Table of density, formation energy and volume per atom for crystals that contain aluminium

The data set covers 10 crystals that contain aluminium. Their density, formation energy and volume per atom are computed values, from PET-MAD-S 1.6+D3(BJ) calculations run in UPET. Please note that the mean atomic mass is fixed by the formula alone and is not one of the calculated quantities.

| crystal | structure | density (g/cm³) | mean atomic mass (u) | formation energy (eV/atom) | volume per atom (Å³) |
|---|---|---|---|---|---|
| Al5GaSb6 | Pm | 4.5 | 77.93 | -0.221 | 28.980 |
| Al3GaSb4 | R3m | 4.6 | 79.71 | -0.220 | 28.916 |
| Al2Ga8Sb6As3P | P1 | 5.2 | 79.90 | -0.303 | 25.656 |
| Al8Te2Se3S3 | P3m1 | 3.3 | 50.26 | -0.762 | 25.126 |
| AlGaIn2P4 | P3m1 | 4.1 | 56.28 | -0.449 | 22.685 |
| LiAlS2 | I-42d | 2.1 | 24.51 | -1.546 | 19.462 |
| GaAl3N4 | P6_3mc | 4.1 | 25.84 | -1.449 | 10.556 |
| Sc2AlN3 | Immm | 4.3 | 26.49 | -1.972 | 10.217 |
| Sc2AlN3 | P-3m1 | 4.3 | 26.49 | -2.010 | 10.130 |
| GaAlN2 | P4/mmm | 5.9 | 31.18 | -0.900 | 8.720 |

- The largest volume per atom in the table belongs to Al5GaSb6 (28.980 Å³), and the smallest to GaAlN2 (8.720 Å³).
- As a rule, though not without exception, a higher formation energy is accompanied by a larger volume per atom in this set.
- One counter-example is GaAlN2, whose formation energy of -0.900 eV/atom is higher than the -1.546 eV/atom of LiAlS2. Even so, its volume per atom is smaller, at 8.720 Å³ compared with 19.462 Å³.
- The 4 crystals that contain nitrogen have a mean volume per atom of 9.906 Å³. For the remaining entries the mean is 25.137 Å³.